## Values of density of states near the Fermi level, mean nearest-neighbour distance and band gap in a set of sheets that contain bismuth

Below are PBE+D3(BJ) values of density of states near the Fermi level, mean nearest-neighbour distance and band gap for 8 sheets that contain bismuth, all calculated with VASP 6.6.1.

```
crystal                       form  DOS within 0.2 eV of the Fermi level (states/eV per atom)  mean nearest-neighbour distance (Å)  band gap (eV)
Bi3N4        turned 180°, N over N                                                      0.449                                 2.12          0.000
TaBiSe2S2                 2 layers                                                      0.228                                 2.57          0.000
TaBiSe4                   2 layers                                                      0.265                                 2.63          0.000
NbBiCl                    3 layers                                                      0.551                                 2.70          0.000
AuBiAsCl              single layer                                                      0.596                                 2.75          0.000
Sc2Bi2As3I3           single layer                                                      0.127                                 2.79          0.000
AuBiAsBr                  3 layers                                                      0.154                                 2.81          0.000
AlIn3Bi2Sb2           single layer                                                      0.368                                 2.89          0.000
```

AlIn3Bi2Sb2 has the largest mean nearest-neighbour distance (2.89 Å) and Bi3N4 the smallest mean nearest-neighbour distance (2.12 Å). Within these crystals, the mean nearest-neighbour distance gives little guide to the density of states near the Fermi level.